**Band gap, mean nearest-neighbour distance and effective hole mass of crystals that contain titanium**

The following table gathers 11 crystals that contain titanium, together with their band gap, mean nearest-neighbour distance and effective hole mass as calculated at the revTPSS level in VASP 6.6.1. The calculations cannot tell us whether each of these crystals can be made, and a few of them exist only on paper.

| crystal | band gap (eV) | mean nearest-neighbour distance (Å) | hole mass (mₑ) |
|---|---|---|---|
| TiGe2O6 (C2/c) | 3.37 | 1.77 | 2.322 |
| SrTiO3 (cubic perovskite) | 1.91 | 2.13 | 1.121 |
| TiSi3O8 (P2/m) | 1.20 | 1.81 | 1.567 |
| TiSi3Ge4 (P-43m) | 0.36 | 2.44 | 7.180 |
| Ti2GeO6 (C222) | 3.86 | 1.78 | 2.320 |
| TiGe4SnO12 (C2) | 3.25 | 1.78 | 2.394 |
| ZrHf2TiO8 (I-42m) | 3.40 | 1.98 | 1.536 |
| Ti2PdPtSiGe (P-4m2) | 0.85 | 2.53 | 0.803 |
| Ti2Pt2SiGe (P-4m2) | 0.94 | 2.54 | 0.714 |
| Ca2ZrTiO6 (P4/mmm) | 1.75 | 2.12 | 1.441 |
| Ti2PdPtSiGe (Pmm2) | 0.77 | 2.53 | 0.796 |

Crystals with a larger effective hole mass tend to have a smaller mean nearest-neighbour distance. Not every pair follows the trend. Compare TiSi3Ge4 and TiSi3O8: the effective hole mass is 7.180 mₑ for TiSi3Ge4 and 1.567 mₑ for TiSi3O8, while the mean nearest-neighbour distance is 2.44 Å and 1.81 Å, so here the mean nearest-neighbour distance is larger for the crystal whose effective hole mass is larger. For the 3 crystals in the table that contain platinum, the effective hole mass averages 0.771 mₑ. The other crystals have a mean effective hole mass of 2.485 mₑ.